Here I collect 11 films that contain chlorine together with their mean nearest-neighbour distance and minimum direct gap. All values come from my own PBEsol calculations in GPAW.

| crystal | crystal structure | film | mean nearest-neighbour distance (Å) | minimum direct gap (eV) |
|---|---|---|---|---|
| CsCl(110) | – | 14 Å, Cl at the surface | 3.4882 | 4.5 |
| RbGeCl3(100) | P2_1/m | 21.9 Å | 2.5221 | 3.6 |
| CsRbCl2(10-10) | P-3m1 | 16.0 Å | 3.2507 | 4.6 |
| ZnCdNCl(11-20) | R3m | 3.5 Å | 2.0523 | 2.2 |
| Cs2GeCl6(111) | Fm-3m | 5.9 Å | 2.5817 | 2.5 |
| Na2CdCl4(010) | Pbam | 11.8 Å | 2.6239 | 3.9 |
| Cs2HfCl6(111) | Fm-3m | 11.9 Å | 2.6992 | 4.2 |
| BaSrCl4(101) | P4/mmm | 16.3 Å | 3.0236 | 5.1 |
| CsAgCl2(001) | Cmcm | 8.3 Å | 2.7409 | 2.7 |
| Cd2PCl(11-20) | – | 9 Å, P at the surface | 2.4841 | 0.9 |
| SrCl2(111) | fluorite | 4.0 Å | 3.0203 | 5.2 |

On the whole, crystals with a larger mean nearest-neighbour distance also have a larger minimum direct gap, though the rule is not strict. I would point to CsCl(110) and SrCl2(111) as a case that goes against this. Although CsCl(110) has the larger mean nearest-neighbour distance (3.4882 Å, compared with 3.0203 Å), its minimum direct gap (4.5 eV) is smaller than that of SrCl2(111) (5.2 eV).